Table of electron affinity and minimum direct gap: films with (111) faces

We calculated the electron affinity and minimum direct gap of 13 films with (111) faces with HSE06 in VASP and give the results in the table. Before these calculations, the structures had been relaxed with PBEsol.

```
crystal,crystal structure,film,electron affinity (eV),minimum direct gap (eV)
Ge3Br(111),–,"10 Å, H-capped, Br at the surface",4.9,1.0
Ag2O(111),Pn-3m,5.4 Å,4.3,1.7
Si3Br(111),–,"9 Å, H-capped, Br at the surface",4.2,2.3
Cs2TiCl6(111),Fm-3m,11.8 Å,3.8,3.7
Cs2GeCl6(111),Fm-3m,11.8 Å,3.8,3.7
Cu2O(111),Pn-3m,7.3 Å,3.7,2.0
CeO2(111),fluorite,6.2 Å,3.6,3.6
Si(111),diamond,"6.3 Å, H-capped",3.2,2.8
Sr3Cl2F4(111),–,"10 Å, Cl at the surface",2.7,6.9
Li2Se(111),antifluorite,10.3 Å,1.2,4.0
CaF2(111),fluorite,12.5 Å,1.1,8.8
SrF2(111),fluorite,13.3 Å,1.1,8.3
C(111),diamond,"8.2 Å, H-capped",0.8,3.5
```

The electron affinity ranges from 0.8 eV for C(111) up to 4.9 eV for Ge3Br(111). On the whole, the electron affinity falls as the minimum direct gap rises: where the minimum direct gap is larger, the electron affinity tends to be smaller.

This does not hold for Sr3Cl2F4(111) against C(111). With 6.9 eV its minimum direct gap is larger than the 3.5 eV of C(111), but its electron affinity is larger: 2.7 eV compared with 0.8 eV. Split by whether they contain fluorine, the crystals give mean electron affinities of 1.6 eV (the 3 that do) and 3.4 eV (the rest).